### Crystals that contain cadmium compared by formation energy, mean nearest-neighbour distance and density

Here are 8 crystals that contain cadmium with their formation energy, mean nearest-neighbour distance and density. The values come from MACE-MPA-0 calculations run in MACE. The mean atomic mass isn't a calculated result. It follows directly from the formula.

\begin{tabular}{lrrrr}
\hline
crystal & formation energy (eV/atom) & mean nearest-neighbour distance (Å) & mean atomic mass (u) & density (g/cm³) \\
\hline
ZnAl3GaCdO8 (P-1) & -2.32 & 1.8920 & 32.60 & 5.103 \\
Mg5CdO6 (R3) & -2.48 & 2.0031 & 27.49 & 3.564 \\
ZrTiCd2O6 (P4/mmm) & -2.22 & 2.1172 & 45.99 & 5.809 \\
CaZn5CdNi5 (P3m1) & -0.13 & 2.5493 & 64.40 & 7.116 \\
MgCd2Se2S (P2\_1) & -0.86 & 2.5506 & 73.19 & 4.369 \\
MgZn2Cd2S5 (C2/m) & -0.66 & 2.5594 & 54.02 & 4.819 \\
Cd4Se3S (Pm-3m) & -0.49 & 2.8438 & 89.83 & 6.486 \\
CdPb4Te5 (C2/m) & -0.40 & 3.1870 & 157.92 & 7.725 \\
\hline
\end{tabular}

The largest mean nearest-neighbour distance here belongs to CdPb4Te5, at 3.1870 Å. The smallest mean nearest-neighbour distance belongs to ZnAl3GaCdO8, at 1.8920 Å. Crystals with a higher mean atomic mass mostly have a larger mean nearest-neighbour distance as well, though not in every case. ZnAl3GaCdO8 and Mg5CdO6 go against it. The mean atomic mass of ZnAl3GaCdO8 is higher than that of Mg5CdO6 (32.60 u and 27.49 u), but the mean nearest-neighbour distance of ZnAl3GaCdO8 is smaller: 1.8920 Å compared with 2.0031 Å. These results don't settle whether all of the crystals can be made. Some are known only from calculations.